The following table contains density of states near the Fermi level and degree of spin polarisation near the Fermi level for 14 crystals of space group Pm. The values were calculated with VASP 6.6.1 at the r2SCAN level. The crystal structures were relaxed beforehand with PBEsol.

```
crystal,DOS within 0.2 eV of the Fermi level (states/eV per atom),degree of spin polarisation (%)
CoRh,1.073,39
Fe3Co4Pd,0.697,62
Fe4CoPd,0.604,60
Fe4CoNi,0.597,58
Fe3CoB4,0.591,38
MnFe5Co2NiPt,0.564,52
V3PtSi4,0.537,41
CoPtSi,0.426,50
MnAl5Co2NiPt,0.415,2
MnFe4Co3,0.396,27
HfTiCr2N2,0.323,29
Mn3CoB4,0.319,44
Co3IrSi4,0.281,19
MnCrB7C,0.258,3
```

Crystals with a higher degree of spin polarisation near the Fermi level tend to have a higher density of states near the Fermi level as well. An exception is formed by MnFe5Co2NiPt and CoRh: the degree of spin polarisation near the Fermi level of MnFe5Co2NiPt (52 %) is higher than that of CoRh (39 %), yet its density of states near the Fermi level (0.564 states/eV per atom) is lower than that of CoRh (1.073 states/eV per atom).